This file holds electron affinity, band gap and ionisation energy for 14 films with (100) faces that contain oxygen. The values come from HSE06@PBE calculations run in GPAW 26.7.0. Before these calculations, all structures had been relaxed with LDA.

```
crystal        crystal structure                     film  electron affinity (eV)  band gap (eV)  ionisation energy (eV)
SiO2(100)               P4_12_12                    7.4 Å                    1.69           7.52                    9.21
Al2O3(100)                  C2/m                    5.7 Å                    2.08           6.25                    8.33
TaAlO4(100)                I-4m2                    3.8 Å                    2.77           6.16                    8.93
Li2HfO3(100)                C2/m                    4.7 Å                    1.11           5.93                    7.04
ZrO2(100)                 Pca2_1                    5.2 Å                    2.88           5.67                    8.56
ZrHfO4(100)                 Pmmn                    7.1 Å                    1.48           5.40                    6.88
AlGaO3(100)                 C2/m                   11.5 Å                    2.93           5.15                    8.08
SiGeN2O(100)                P2_1                   19.1 Å                    2.98           4.75                    7.73
AlGa3O6(100)                   –  12 Å, Al at the surface                    3.46           4.56                    8.02
TaNbO5(100)               Pmn2_1                    9.5 Å                    3.21           4.08                    7.28
Ga3InO6(100)                   –  12 Å, In at the surface                    3.90           3.87                    7.77
SnSiO4(100)              P-42_1m                    6.7 Å                    5.25           3.75                    9.01
Zr2TeSO2(100)               P2_1                    5.8 Å                    3.47           2.03                    5.50
YBiTeO2(100)                I4mm                    7.8 Å                    2.34           1.95                    4.30
```

SnSiO4(100) has the largest electron affinity in the table, 5.25 eV. Li2HfO3(100) has the smallest electron affinity, 1.11 eV. Sorting by band gap roughly reverses the order by electron affinity. Crystals with a larger band gap mostly have a smaller electron affinity. One exception is AlGa3O6(100). It has a larger band gap than YBiTeO2(100) (4.56 eV against 1.95 eV), but its electron affinity is larger (3.46 eV against 2.34 eV).